This covers 8 films with (001) faces. The electron affinity, band gap and ionisation energy in the table were all obtained from TPSS calculations in VASP. The structures themselves come from an earlier relaxation with PBEsol, not with the method used here.

| crystal | crystal structure | film | electron affinity (eV) | band gap (eV) | ionisation energy (eV) |
|---|---|---|---|---|---|
| HfO2(001) | P2_1/c | 7.8 Å | 2.7 | 4.534 | 7.2 |
| TaInO4(001) | P2/c | 10.3 Å | 3.8 | 2.963 | 6.7 |
| TiGeO4(001) | P2_1/c | 7.4 Å | 4.6 | 2.053 | 6.6 |
| TiO2(001) | Pnma | 4.5 Å | 4.0 | 2.347 | 6.4 |
| BiS2(001) | C2/m | 13.2 Å | 3.7 | 1.246 | 4.9 |
| Si(001) | C2/m | 20.4 Å, H-capped | 4.0 | 0.678 | 4.7 |
| BaSe(001) | rock salt | 9.9 Å | 2.2 | 1.955 | 4.2 |
| LuN(001) | rock salt | 9.4 Å | 2.9 | 0.225 | 3.2 |

The highest ionisation energy here belongs to HfO2(001), at 7.2 eV. The lowest ionisation energy belongs to LuN(001), at 3.2 eV. Crystals with a larger band gap mostly have a higher ionisation energy as well, though not in every case. One exception is TiO2(001) compared with TiGeO4(001): the band gap of TiO2(001) is larger (2.347 eV against 2.053 eV), but its ionisation energy is lower, at 6.4 eV against 6.6 eV. Averaged over the 4 crystals that contain oxygen, the ionisation energy is 6.7 eV, compared with 4.2 eV for the others.